For 14 crystals that contain hafnium, the density and mean nearest-neighbour distance given here were obtained from PET-OMat-S calculations carried out with UPET. Unlike the other columns, the mean atomic mass is derived from the formula rather than calculated.

| crystal | structure | mean atomic mass (u) | density (g/cm³) | mean nearest-neighbour distance (Å) |
|---|---|---|---|---|
| HfTaN2 | Amm2 | 96.9 | 14.40 | 2.22 |
| Hf2TiN3 | Immm | 74.5 | 11.16 | 2.22 |
| HfCd3 | I4/mmm | 128.9 | 9.99 | 3.06 |
| Zr3Hf2N5 | R-3m | 70.1 | 9.73 | 2.26 |
| HfSi | Cmmm | 103.3 | 9.65 | 2.70 |
| Hf2Nb2PC2N | I4/mmm | 76.5 | 9.63 | 2.27 |
| Hf2Ti2NbC5 | Imm2 | 60.6 | 8.82 | 2.22 |
| Zr3HfNbN5 | Imm2 | 61.5 | 8.65 | 2.26 |
| HfTi3CN3 | Amm2 | 47.0 | 7.55 | 2.16 |
| ZrHfSe4 | R-3m | 97.6 | 7.27 | 2.69 |
| HfGeTe4 | Cmc2_1 | 126.9 | 6.80 | 2.76 |
| Sr3Hf2O7 | I4/mmm | 61.0 | 6.78 | 2.20 |
| Sr2HfTiO6 | I4/m | 49.8 | 6.33 | 2.12 |
| Zr2HfTiS8 | C222 | 55.4 | 3.93 | 2.48 |

Of all the crystals in the table, HfCd3 shows the largest mean nearest-neighbour distance (3.06 Å) and Sr2HfTiO6 the smallest (2.12 Å). There is a general tendency for the mean atomic mass to be higher in crystals whose mean nearest-neighbour distance is larger. The tendency does not hold for every pair. Zr2HfTiS8 has the larger mean nearest-neighbour distance (2.48 Å against 2.22 Å for HfTaN2), yet its mean atomic mass of 55.4 u is lower than that of HfTaN2, at 96.9 u.